This table contains calculated values of formation energies for 15 crystals that contain germanium. The calculations used rVV10 and were carried out in VASP. The column for mean atomic mass is derived from the composition alone.

```
crystal	structure	mean atomic mass (u)	formation energy (eV/atom)
GeTe	rock salt	100.11	-0.1001
SnGeSiC	P3m1	57.86	0.4503
NbSi4Ge2C3	P3m1	38.65	0.1254
Si3Ge2PbC2	P3m1	57.59	0.2425
Ge2SnSb6Te9S3	Cm	106.62	-0.1971
Si2GeC2	R3m	30.56	0.0874
GePbSe2	P4mm	109.44	-0.2214
GeSb2Se4	I-4m2	90.29	-0.1563
Sc3GeSbS7	P3m1	46.14	-1.3798
MgWGe2O5	P3m1	48.16	-1.5080
HfTiGe2Te8	Cm	116.03	-0.3637
Ge3SnSe2S2	Pm	69.83	-0.3885
Si3Ge2SnC6	P-62m	35.02	0.6781
Ge4TeSeO2	Pm	66.14	-0.6354
VGe2AsS5	P3m1	47.94	-0.4549
```

No clear relation between formation energy and mean atomic mass is seen in this table. Of all entries, Si3Ge2SnC6 has the highest formation energy, 0.6781 eV/atom, and MgWGe2O5 the lowest, −1.5080 eV/atom.